This entry records minimum optical phonon frequency, maximum zone-centre phonon frequency without LO shift and elastic constant C13 for 11 crystals that contain silver. None of the values are measured: each comes from a SevenNet-l3i5 calculation in SevenNet.

| crystal | min. optical phonon at Γ (cm⁻¹) | max. phonon at Γ, no LO shift (cm⁻¹) | C13 (GPa) |
|---|---|---|---|
| TmAg2B2C (I4/mmm) | -34 | 1631.13 | 143.6 |
| Ag2BC2 (I4/mmm) | 36 | 1278.44 | 62.4 |
| YAgF4 (R-3m) | 60 | 420.92 | 43.9 |
| Al4CoAg (R-3m) | 81 | 396.62 | 80.0 |
| AlCo2Ag2Bi (P3m1) | 49 | 343.00 | 53.5 |
| MgAg4Ge (P-6m2) | -57 | 241.09 | 51.7 |
| InAgO (P4/mmm) | -176 | 218.08 | 44.9 |
| Ag2ClF (P4/mmm) | -53 | 212.38 | 42.6 |
| RbAgCl2 (P-3m1) | 37 | 171.54 | 19.9 |
| KAgBr2 (P-3m1) | 36 | 130.97 | 17.1 |
| SrAg4Bi2 (R-3m) | 15 | 113.09 | 18.7 |

Taken across the table, the crystals with the higher elastic constant C13 mostly show the higher maximum zone-centre phonon frequency without LO shift too. Compare AlCo2Ag2Bi and YAgF4. Although AlCo2Ag2Bi has the higher elastic constant C13 (53.5 GPa, with 43.9 GPa for YAgF4), its maximum zone-centre phonon frequency without LO shift is lower, at 343.00 cm⁻¹ against 420.92 cm⁻¹. For maximum zone-centre phonon frequency without LO shift, the extremes are TmAg2B2C at 1631.13 cm⁻¹ and SrAg4Bi2 at 113.09 cm⁻¹, the former being the highest and the latter the lowest in the set.

Negative frequencies in the phonon table stand for imaginary frequencies, which means the structure is not stable in this form.